## Degree of spin polarisation near the Fermi level and Fermi velocity across crystals that contain tin

The table below lists the degree of spin polarisation near the Fermi level and Fermi velocity of 15 crystals that contain tin, all calculated with WC in FLEUR. For the geometries, I used structures that had already been relaxed with PBEsol, a different method.

| crystal | structure | degree of spin polarisation (%) | mean Fermi velocity (×10⁵ m/s) |
|---|---|---|---|
| Fe3Sn | Cu3Au type | 53.17 | 2.41 |
| VRh2Sn | Heusler | 52.05 | 1.75 |
| VNi2Sn | Heusler | 51.24 | 2.00 |
| MnCoSn2 | Heusler | 54.56 | 2.17 |
| CoRu2Sn | Heusler | 21.63 | 2.01 |
| HoAuSn | half-Heusler | 95.70 | 0.34 |
| ErAuSn | half-Heusler | 94.28 | 0.39 |
| Ni2ReSn | Heusler | 13.01 | 2.21 |
| VFe2Sn | Heusler | 77.84 | 1.42 |
| ZrCo2Sn | Heusler | 62.23 | 3.76 |
| ErHgSn | half-Heusler | 96.53 | 0.30 |
| VMn2Sn | Heusler | 82.10 | 2.27 |
| VCo2Sn | Heusler | 56.87 | 1.52 |
| MnNi2Sn | Heusler | 28.00 | 4.38 |
| ErAgSn | half-Heusler | 94.30 | 0.38 |

ErHgSn has the highest degree of spin polarisation near the Fermi level in the table (96.53 %), and Ni2ReSn has the lowest degree of spin polarisation near the Fermi level (13.01 %). Broadly, the crystals with a higher degree of spin polarisation near the Fermi level are the ones with a lower Fermi velocity, though there are exceptions. It doesn't hold for ZrCo2Sn and VNi2Sn. With 62.23 % against 51.24 %, ZrCo2Sn has the higher degree of spin polarisation near the Fermi level of the two, yet its Fermi velocity (3.76 ×10⁵ m/s) is higher than that of VNi2Sn (2.00 ×10⁵ m/s). Averaged over the 4 crystals that have the half-Heusler structure, the degree of spin polarisation near the Fermi level is 95.20 %, compared with 50.25 % for the others.